## Screening results: elastic constant C33 and bulk modulus for crystals that contain arsenic

Using UPET with PET-MAD-S 1.6+D3(BJ), we computed the elastic constant C33 and bulk modulus for a set of 14 crystals that contain arsenic, listed in the table that follows. Whether all of these crystals can be made is not something calculations of this kind can answer. Some exist only on paper.

| crystal | C33 (GPa) | bulk modulus (GPa) |
|---|---|---|
| AlAsSe2S2 (P-4) | 17.39 | 18.73 |
| InBAsN (P-6m2) | 27.03 | 68.48 |
| InAsS4 (I-4) | 35.45 | 23.52 |
| SrSiAs2 (I-42d) | 49.64 | 52.55 |
| CdGeAs2 (I-42d) | 80.29 | 63.76 |
| AlIn6As7 (R3m) | 111.07 | 59.79 |
| In8As5P3 (R3m) | 111.07 | 61.16 |
| In6As5P (P3m1) | 117.53 | 59.57 |
| In6BAs7 (R3m) | 129.64 | 60.07 |
| AlTlAsP (P3m1) | 134.37 | 65.05 |
| AlGa4As5 (R3m) | 138.07 | 66.75 |
| Al4GaInAs6 (P3m1) | 145.81 | 68.08 |
| Al3GaAs3P (R3m) | 146.32 | 72.46 |
| Al5AsP4 (R3m) | 161.85 | 79.56 |

The bulk modulus and the elastic constant C33 follow each other fairly well. A higher bulk modulus usually means a higher elastic constant C33. Compare InBAsN with In6As5P: the bulk modulus is higher for InBAsN (68.48 GPa against 59.57 GPa), while the elastic constant C33 is lower (27.03 GPa against 117.53 GPa). A nearly equal bulk modulus, 68.48 GPa for InBAsN and 68.08 GPa for Al4GaInAs6, does not mean a similar elastic constant C33: here it is 27.03 GPa against 145.81 GPa. At the top of the range, the bulk modulus of Al5AsP4 is highest, at 79.56 GPa. At the bottom sits AlAsSe2S2, with 18.73 GPa.